**Calculated band gap and mean nearest-neighbour distance for crystals that contain zinc**

The table gives band gap and mean nearest-neighbour distance of 11 crystals that contain zinc. These are calculated values, obtained with WC in SIESTA. Unlike the other columns, mean atomic mass is not a calculated value. It is set by the formula.

| crystal | band gap (eV) | mean nearest-neighbour distance (Å) | mean atomic mass (u) |
|---|---|---|---|
| Zn5Ga (P-6m2) | 0.000 | 2.6548 | 66.1 |
| ZnSnTeSe (P3m1) | 0.217 | 2.6382 | 97.7 |
| ZnPbSeS (Pmm2) | 0.000 | 2.5838 | 95.9 |
| ZnPbSeS (P3m1) | 0.720 | 2.5476 | 95.9 |
| Zn2Si (antifluorite) | 0.000 | 2.5208 | 52.9 |
| ZnSnTeC (R3m) | 0.000 | 2.2258 | 80.9 |
| KZnF3 (cubic perovskite) | 4.125 | 2.1994 | 32.3 |
| K2MgZnF6 (Fm-3m) | 5.870 | 2.1756 | 28.2 |
| Zn2GaIn3O8 (R-3m) | 1.336 | 2.0502 | 48.1 |
| ZnSnF6 (R-3) | 3.699 | 2.0145 | 37.3 |
| MgZnGeO4 (Cm) | 1.403 | 1.8368 | 32.3 |

The 3 crystals that contain fluorine have a mean band gap of 4.565 eV. The others average 0.460 eV. Crystals with a larger band gap mostly have a lower mean atomic mass. ZnPbSeS (P3m1) and Zn2Si do not fit. With 0.720 eV against 0.000 eV, ZnPbSeS (P3m1) has the larger band gap. Its mean atomic mass, 95.9 u, is nonetheless higher than that of Zn2Si, 52.9 u. The calculations say nothing about whether all these crystals can be made. Some exist only on paper.